The table below lists change in volume per atom, distance to the site's neighbours and substitution energy for 15 bismuth-doped crystals, all calculated with PET-OMat-S in UPET 0.3.1.

```
crystal     crystal structure                                                               defect  change in volume (%)  mean distance to neighbours (Å)  substitution energy (eV)
Zn3SeS2                  P3m1                                           Bi-doped, cell of 24 atoms                 2.831                            2.644                      2.98
SiGe3Sn2N8                 Pm                                           Bi-doped, cell of 28 atoms                 1.571                            2.158                      3.07
Mg2ZnO3                 P-3m1                                           Bi-doped, cell of 24 atoms                 8.805                            2.371                      4.26
ZrTiO4                   P2/c                                           Bi-doped, cell of 24 atoms                 5.053                            2.418                      7.56
Si5Ge6Sn                 P3m1                                           Bi-doped, cell of 48 atoms                 0.716                            2.719                      0.79
Ge2SnTe2Se                 Cm                                           Bi-doped, cell of 24 atoms                 0.189                            3.094                      0.96
CaPd2Ge2               I4/mmm  Bi-doped, −1.5% biaxial strain in the (001) plane, cell of 25 atoms                 2.367                            2.774                      0.86
Ti5Sn3               P6_3/mcm                                           Bi-doped, cell of 32 atoms                 0.526                            2.977                      0.63
Cd4Hg2Se5S               P3m1                                           Bi-doped, cell of 36 atoms                 1.713                            2.859                      2.40
Zn2BeCd3S6               P3m1                                           Bi-doped, cell of 36 atoms                 1.406                            2.712                      2.13
SiC                    P6_3mc                                           Bi-doped, cell of 48 atoms                 2.592                            2.157                      5.50
TaW3Si8                I4/mmm                                           Bi-doped, cell of 24 atoms                 4.139                            2.784                      3.87
Ti2VCN2                 P-3m1                                           Bi-doped, cell of 24 atoms                 7.855                            2.310                      7.36
SiGe4                    R-3m                                           Bi-doped, cell of 30 atoms                 2.890                            2.739                      1.08
SiGeS4                    I-4                                           Bi-doped, cell of 30 atoms                 5.968                            2.636                      2.64
```

The distance to the site's neighbours is largest for Bi-doped Ge2SnTe2Se, at 3.094 Å, and smallest for Bi-doped SiC, at 2.157 Å. In most cases a higher substitution energy goes along with a smaller distance to the site's neighbours.

Compare Bi-doped Cd4Hg2Se5S with Bi-doped Si5Ge6Sn: Bi-doped Cd4Hg2Se5S has the higher substitution energy, 2.40 eV against 0.79 eV, and still its distance to the site's neighbours is larger, 2.859 Å against 2.719 Å. For distance to the site's neighbours, the mean is 2.866 Å across the 3 crystals that contain selenium and 2.563 Å across the others.

The defects are neutral, and their energies are for atoms exchanged with the pure elements.